## Work function, band gap, mean nearest-neighbour distance and surface energy across a set of films that contain indium

Here we look at 13 films that contain indium. For each one, the work function, band gap, mean nearest-neighbour distance and surface energy were computed with r2SCAN, using VASP 6.6.1, and the results are collected in the table.

```
crystal            crystal structure    film  work function (eV)  band gap (eV)  mean nearest-neighbour distance (Å)  surface energy (J/m²)
Sc2InNi2(100)                 P4/mbm  10.6 Å               3.269          0.000                                2.593                  1.538
GaInN2(11-20)                   R-3m   6.3 Å               4.764          0.000                                2.009                  1.520
InAgO2(10-10)                   R-3m   3.8 Å               5.430          0.000                                2.057                  1.498
In3Ru(001)                  P4_2/mnm  10.9 Å               4.362          0.000                                2.677                  1.435
Lu2InPd2(100)                 P4/mbm   3.8 Å               3.376          0.000                                2.728                  1.401
InAuO2(10-10)                   R-3m   3.8 Å               5.787          0.000                                2.022                  1.392
Cr2In(110)                    I4/mmm   4.3 Å               4.824          0.000                                2.271                  1.372
InNi(110)                  CsCl type  11.0 Å               4.557          0.000                                2.652                  1.012
YIn3(111)                 Cu3Au type   7.9 Å               3.943          0.000                                3.191                  0.781
In2Pd(010)                    I4/mmm   9.1 Å               4.362          0.000                                2.819                  0.708
InAg3(10-10)                   P-3m1  10.4 Å               4.128          0.000                                2.859                  0.508
In2TeSe(11-20)                  R-3m   6.4 Å               4.609          0.000                                2.899                  0.321
Al2GaInTe3Se(010)               Immm  14.6 Å               4.186          0.000                                2.830                  0.277
```

There is a tendency here, though not a strict law. A higher surface energy generally goes with a smaller mean nearest-neighbour distance. The trend breaks for Sc2InNi2(100) and InAuO2(10-10): Sc2InNi2(100) has a higher surface energy (1.538 J/m², against 1.392 J/m² for InAuO2(10-10)), but the mean nearest-neighbour distance of Sc2InNi2(100) is larger, at 2.593 Å against 2.022 Å.

Of all the crystals listed, Sc2InNi2(100) has the highest surface energy and Al2GaInTe3Se(010) the lowest surface energy, with 1.538 J/m² and 0.277 J/m². Compare Sc2InNi2(100) and GaInN2(11-20). Their surface energy is almost identical (1.538 J/m² and 1.520 J/m²), while their mean nearest-neighbour distance differs clearly (2.593 Å and 2.009 Å).